For 16 films that contain molybdenum, the table gives the mean nearest-neighbour distance and surface energy as calculated with PET-MAD-S 1.6 in UPET 0.3.1.

```json
[
  {"crystal": "W3Mo(010)", "crystal structure": "Cmmm", "film": "4.4 Å", "mean nearest-neighbour distance (Å)": 2.605, "surface energy (J/m²)": 3.31},
  {"crystal": "W2MoSi6(001)", "crystal structure": "C222", "film": "13.1 Å", "mean nearest-neighbour distance (Å)": 2.507, "surface energy (J/m²)": 1.87},
  {"crystal": "Mo2AsP(010)", "crystal structure": "Pmc2_1", "film": "6.4 Å", "mean nearest-neighbour distance (Å)": 2.365, "surface energy (J/m²)": 2.33},
  {"crystal": "TiMo2Si6(001)", "crystal structure": "C222", "film": "6.5 Å", "mean nearest-neighbour distance (Å)": 2.505, "surface energy (J/m²)": 2.05},
  {"crystal": "WMo4(110)", "crystal structure": "I4/m", "film": "4.9 Å", "mean nearest-neighbour distance (Å)": 2.571, "surface energy (J/m²)": 3.30},
  {"crystal": "TaMoCN(11-20)", "crystal structure": "P3m1", "film": "5.9 Å", "mean nearest-neighbour distance (Å)": 2.061, "surface energy (J/m²)": 2.31},
  {"crystal": "WMoSi4(100)", "crystal structure": "C2/m", "film": "8.1 Å", "mean nearest-neighbour distance (Å)": 2.543, "surface energy (J/m²)": 2.44},
  {"crystal": "TaMoN(100)", "crystal structure": "P4/nmm", "film": "7.7 Å", "mean nearest-neighbour distance (Å)": 2.115, "surface energy (J/m²)": 3.39},
  {"crystal": "W6Mo(110)", "crystal structure": "C2/m", "film": "8.7 Å", "mean nearest-neighbour distance (Å)": 2.618, "surface energy (J/m²)": 3.75},
  {"crystal": "WMo(100)", "crystal structure": "C2/m", "film": "4.4 Å", "mean nearest-neighbour distance (Å)": 2.587, "surface energy (J/m²)": 3.16},
  {"crystal": "MoN(110)", "crystal structure": "I4/mmm", "film": "4.0 Å", "mean nearest-neighbour distance (Å)": 1.960, "surface energy (J/m²)": 1.89},
  {"crystal": "WMo2N3(11-20)", "crystal structure": "P-6m2", "film": "7.1 Å", "mean nearest-neighbour distance (Å)": 2.103, "surface energy (J/m²)": 2.16},
  {"crystal": "BaMo3Te3(0001)", "crystal structure": "P6_3/m", "film": "6.8 Å", "mean nearest-neighbour distance (Å)": 2.801, "surface energy (J/m²)": 0.87},
  {"crystal": "Ti2Mo2CN(010)", "crystal structure": "Imm2", "film": "6.3 Å", "mean nearest-neighbour distance (Å)": 2.036, "surface energy (J/m²)": 2.26},
  {"crystal": "MoC(11-20)", "crystal structure": "WC type", "film": "7.3 Å", "mean nearest-neighbour distance (Å)": 2.103, "surface energy (J/m²)": 3.50},
  {"crystal": "RuMo(11-20)", "crystal structure": "WC type", "film": "6.8 Å", "mean nearest-neighbour distance (Å)": 2.612, "surface energy (J/m²)": 2.90}
]
```

The surface energy ranges from 0.87 J/m² for BaMo3Te3(0001) to 3.75 J/m² for W6Mo(110). In this table, no clear link between the mean nearest-neighbour distance and the surface energy can be seen. With almost equal mean nearest-neighbour distance, 2.115 Å for TaMoN(100) and 2.103 Å for WMo2N3(11-20), the two crystals still differ clearly in surface energy, 3.39 J/m² against 2.16 J/m².